# Nitrogen vacancies: maximum gap near the Fermi level and maximum atomic spin moment

Calculations with r2SCAN in VASP 6.6.1 gave the maximum gap near the Fermi level and maximum atomic spin moment of 6 nitrogen vacancies shown in the table. Structure relaxation was carried out with PBE prior to the calculations reported here.

| crystal | crystal structure | defect | max. gap near the Fermi level (eV) | max. spin moment of an atom (μB) |
|---|---|---|---|---|
| Ge3N4 | I-43d | N vacancy, cell of 27 atoms | 1.01 | 0.13 |
| Si3N4 | P31c | N vacancy (site 2 of 4), cell of 27 atoms | 2.53 | 0.11 |
| AlGaB4N6 | P3m1 | N vacancy (site 3 of 6), cell of 47 atoms | 1.32 | 0.13 |
| Si2GeN4 | I-42d | N vacancy, cell of 27 atoms | 1.05 | 0.22 |
| Al5BN6 | R3 | N vacancy (site 4 of 4), cell of 47 atoms | 2.71 | 0.11 |
| Si5GeN8 | I-4 | N vacancy (next to 1 Ge and 2 Si), cell of 27 atoms | 1.23 | 0.18 |

Maximum gap near the Fermi level: maximum 2.71 eV for the N vacancy in Al5BN6, minimum 1.01 eV for the N vacancy in Ge3N4. In most cases, the larger the maximum atomic spin moment, the smaller the maximum gap near the Fermi level. The N vacancy in Si5GeN8 departs from the tendency relative to the N vacancy in Ge3N4: maximum atomic spin moment 0.18 μB against 0.13 μB, maximum gap near the Fermi level 1.23 eV against 1.01 eV. Its maximum gap near the Fermi level is thus larger although its maximum atomic spin moment is larger. Crystals that contain germanium (3 entries) have a mean maximum gap near the Fermi level of 1.10 eV, the others one of 2.19 eV.